Using SevenNet 0.13.0 at the SevenNet-0 level, we calculated the elastic constant C12, mean nearest-neighbour distance and formation energy of 21 crystals that contain palladium. The results are tabulated below.

```
crystal      structure  C12 (GPa)  mean nearest-neighbour distance (Å)  formation energy (eV/atom)
BePdF6             R-3      10.30                               1.7762                       -1.84
MnFeNiPd          P4mm      38.68                               2.4799                        0.07
Au5PdSn6         P-3m1      66.47                               2.8447                       -0.25
ThPd2Ge2        I4/mmm      89.73                               2.6700                       -0.82
TiPd3Si8         Pm-3m      93.40                               2.5045                       -0.22
Mn2FePd9        P4/mmm      95.60                               2.7577                       -0.16
ZnPdPb2O6           R3     114.63                               2.1135                       -0.87
Co2PdSi6        I4/mmm     116.49                               2.3357                       -0.42
ScPd3       Cu3Au type     121.98                               2.8387                       -0.89
AlPd              R-3m     132.40                               2.6375                       -0.78
MnNi2Pd         I4/mmm     140.75                               2.6089                       -0.08
Pd6Si2Ge           P-6     147.51                               2.5012                       -0.64
PdIrGe          P4/nmm     148.79                               2.4315                       -0.37
CuPd         CsCl type     159.21                               2.6116                       -0.13
PdRuGe          P4/nmm     164.25                               2.4740                       -0.32
MgPd2Pt5        I4/mmm     170.64                               2.7851                       -0.30
NiPd3       Cu3Au type     174.19                               2.7305                        0.02
CoNi2Pd          P-6m2     184.22                               2.4813                        0.07
TaPd            P4/nmm     223.84                               2.7208                       -0.38
TiPdRu2Si2       P-6m2     325.03                               2.4978                       -0.50
Ta3Pd8Si         P-6m2     339.72                               2.6234                       -0.38
```

Within this set, knowing the formation energy of a crystal says little about its elastic constant C12. In terms of elastic constant C12, the extremes are Ta3Pd8Si (339.72 GPa) and BePdF6 (10.30 GPa).